The bulk modulus and minimum optical phonon frequency of 6 crystals of space group P-6 were calculated with SevenNet-0, using SevenNet 0.13.0, and are collected in the table.

| crystal | bulk modulus (GPa) | min. optical phonon at Γ (cm⁻¹) |
|---|---|---|
| NaY3TeSeS3 | 29.81 | 38 |
| Ti3Ir3Si2Ge | 198.70 | 58 |
| Hf2Co12P7 | 219.88 | −59 |
| HfTaVN3 | 246.48 | 72 |
| TaNbVN3 | 256.63 | 77 |
| TaNbN2 | 285.15 | 95 |

A higher minimum optical phonon frequency generally goes with a higher bulk modulus in this set. Comparing NaY3TeSeS3 with Hf2Co12P7 gives a counterexample. The minimum optical phonon frequency of NaY3TeSeS3 (38 cm⁻¹) exceeds that of Hf2Co12P7 (−59 cm⁻¹), while the bulk modulus of NaY3TeSeS3 (29.81 GPa) is lower than that of Hf2Co12P7 (219.88 GPa). The 3 crystals that contain tantalum have a mean bulk modulus of 262.75 GPa, the others one of 149.46 GPa.

Imaginary phonon frequencies are listed in the table as negative values. Each such entry indicates that the structure is not stable in this form.